**Table of defect formation energy and gap between filled and empty levels for point defects in crystals that contain tungsten**

We computed the defect formation energy and gap between filled and empty levels of 10 point defects in crystals that contain tungsten with rVV10 in VASP 6.6.1. The values are listed below.

| crystal | crystal structure | defect | defect formation energy (eV) | gap between filled and empty levels (eV) |
|---|---|---|---|---|
| WMoSe3S | Pmn2_1 | Mo-on-S antisite, cell of 24 atoms | 5.303 | 0.00 |
| W3MoS8 | P-6m2 | W vacancy (site 2 of 2), cell of 35 atoms | 5.163 | 0.06 |
| WMoSe2S2 | P3m1 | Mo-on-Se antisite (next to 3 Mo), −1.5% biaxial strain in the (0001) plane, cell of 24 atoms | 4.014 | 0.00 |
| WMoO6 | Pm | O vacancy (site 6 of 6), cell of 31 atoms | 3.549 | 0.00 |
| WMoTe4 | P-6m2 | W interstitial, cell of 25 atoms | 3.349 | 0.00 |
| WMoSe4 | Pmma | Se vacancy (next to 2 Mo and 1 W), cell of 23 atoms | 2.818 | 0.35 |
| WMo3Te8 | Imm2 | Te vacancy (site 4 of 4), cell of 23 atoms | 2.661 | 0.22 |
| W2MoS6 | Cm | H interstitial, cell of 37 atoms | 1.782 | 0.00 |
| W4Te7Se | P3m1 | Se-on-Te antisite (site 6 of 7), cell of 36 atoms | -0.671 | 0.47 |
| W4Te3Se5 | Cm | Se-on-Te antisite (site 1 of 3), cell of 24 atoms | -0.751 | 0.86 |

Looking down the table, one sees that the gap between filled and empty levels mostly runs opposite to the defect formation energy: crystals with a higher defect formation energy usually have a smaller gap between filled and empty levels. A comparison of the W vacancy in W3MoS8 with the W interstitial in WMoTe4 runs against this tendency: the W vacancy in W3MoS8 has a higher defect formation energy (5.163 eV against 3.349 eV), and yet its gap between filled and empty levels, 0.06 eV, is larger than the 0.00 eV of the W interstitial in WMoTe4. The comparison of the Se vacancy in WMoSe4 with the H interstitial in W2MoS6 gives a further counterexample. The defect formation energy is higher for the Se vacancy in WMoSe4 (2.818 eV) than for the H interstitial in W2MoS6 (1.782 eV), while the gap between filled and empty levels is larger for the Se vacancy in WMoSe4 (0.35 eV) than for the H interstitial in W2MoS6 (0.00 eV). If the table is split into the 4 crystals that contain tellurium and the others, the mean gap between filled and empty levels is 0.39 eV for the first group and 0.07 eV for the second.

Each defect is neutral, and its energy is computed for atoms exchanged with the pure elements.